The density, mean nearest-neighbour distance and formation energy of 20 crystals of four elements are listed below. They were computed with VASP, using r2SCAN. The mean atomic mass in the table was not calculated. It is taken from the formula.

| crystal | structure | density (g/cm³) | mean nearest-neighbour distance (Å) | formation energy (eV/atom) | mean atomic mass (u) |
|---|---|---|---|---|---|
| Sr3ZrHf2O9 | Cmmm | 6.8 | 2.2198 | -3.6780 | 57.0 |
| Y3Sc3Ta2O14 | C2 | 6.0 | 2.0452 | -3.6727 | 44.9 |
| Sr2HfPbO6 | I4/m | 7.7 | 2.1797 | -2.8364 | 65.7 |
| Zr8TeSe3N8 | Imm2 | 6.4 | 2.3147 | -1.8656 | 60.3 |
| TaPb2SbO6 | P4/mmm | 9.4 | 2.2021 | -1.7684 | 81.3 |
| VInPb2O6 | P4/mmm | 8.6 | 2.1045 | -1.7322 | 67.6 |
| CsRbAs2O4 | Pmc2_1 | 4.2 | 2.0405 | -1.6601 | 54.0 |
| NbPbNO2 | P4/mmm | 8.6 | 2.1898 | -1.6461 | 69.2 |
| Zr4Hf2C3N3 | Cm | 8.9 | 2.2892 | -1.6115 | 66.7 |
| YScInN3 | Cm | 6.2 | 2.2913 | -1.3506 | 48.5 |
| Na2CuPbBr6 | Fm-3m | 4.1 | 2.8471 | -1.0875 | 79.6 |
| ZrHfSn2S8 | C222 | 4.1 | 2.5208 | -0.9774 | 63.6 |
| HfTi2Pb3Se9 | Cmmm | 6.6 | 2.6054 | -0.8253 | 107.1 |
| ZrMo2CN2 | P3m1 | 8.2 | 2.1728 | -0.6200 | 53.9 |
| Ti2VMoSi8 | C222 | 4.8 | 2.4922 | -0.4688 | 38.9 |
| ZnCu2GeSe4 | I-4 | 5.5 | 2.4062 | -0.4435 | 72.6 |
| CdHgTeS | R3m | 6.5 | 2.6379 | -0.4103 | 118.2 |
| TaNb2Al7Ni2 | Cm | 6.2 | 2.6485 | -0.3075 | 56.1 |
| AlSbAsP | R3m | 4.0 | 2.5031 | -0.1273 | 63.7 |
| Ge2BiSb3Te8 | Cm | 6.6 | 2.9169 | 0.0293 | 124.3 |

As a tendency, the mean nearest-neighbour distance is larger in crystals whose formation energy is higher. This does not hold for every pair. ZrMo2CN2 does not fit the pattern when set beside Zr8TeSe3N8. Its formation energy is higher (-0.6200 eV/atom against -1.8656 eV/atom). Its mean nearest-neighbour distance is smaller (2.1728 Å against 2.3147 Å).